## Ionisation energy, electron affinity and band gap of films that contain selenium

Here are ionisation energy, electron affinity and band gap for 12 films that contain selenium. Every value was calculated with r2SCAN, using the unnamed code. Before these runs, all structures were relaxed with PBE.

| crystal | crystal structure | film | ionisation energy (eV) | electron affinity (eV) | band gap (eV) |
|---|---|---|---|---|---|
| Nb2Se3(010) | P2_1/m | 3.4 Å | 4.817 | 4.65 | 0.166 |
| PtTeSe(11-20) | P3m1 | 3.9 Å | 4.865 | 4.20 | 0.662 |
| KSbSe2(001) | P2/c | 6.3 Å | 5.061 | 3.74 | 1.319 |
| PdSeS(100) | Pca2_1 | 11.7 Å | 5.272 | 4.65 | 0.626 |
| K2Au2GeSe4(010) | Fddd | 7.0 Å | 5.349 | 3.20 | 2.153 |
| InCuSe2(110) | I-42d | 4.1 Å | 5.408 | 4.00 | 1.403 |
| CdPbSeS(11-20) | R3m | 10.6 Å | 5.428 | 3.50 | 1.928 |
| CdHgTeSe(11-20) | P3m1 | 11.4 Å | 5.472 | 4.32 | 1.147 |
| ZnCdSe2(11-20) | R3m | 16.8 Å | 5.954 | 4.34 | 1.614 |
| GaInSe3(11-20) | R3c | 13.6 Å | 6.150 | 5.27 | 0.882 |
| Li3PSe2S2(100) | P-42_1m | 15.4 Å | 6.198 | 4.04 | 2.153 |
| MgZn3Se2S2(11-20) | P3m1 | 4.0 Å | 6.411 | 3.07 | 3.342 |

Crystals with a higher ionisation energy mostly have a larger band gap as well, though not in every case. GaInSe3(11-20) goes against this: its ionisation energy is higher than that of K2Au2GeSe4(010) (6.150 eV against 5.349 eV), yet its band gap is smaller, 0.882 eV against 2.153 eV.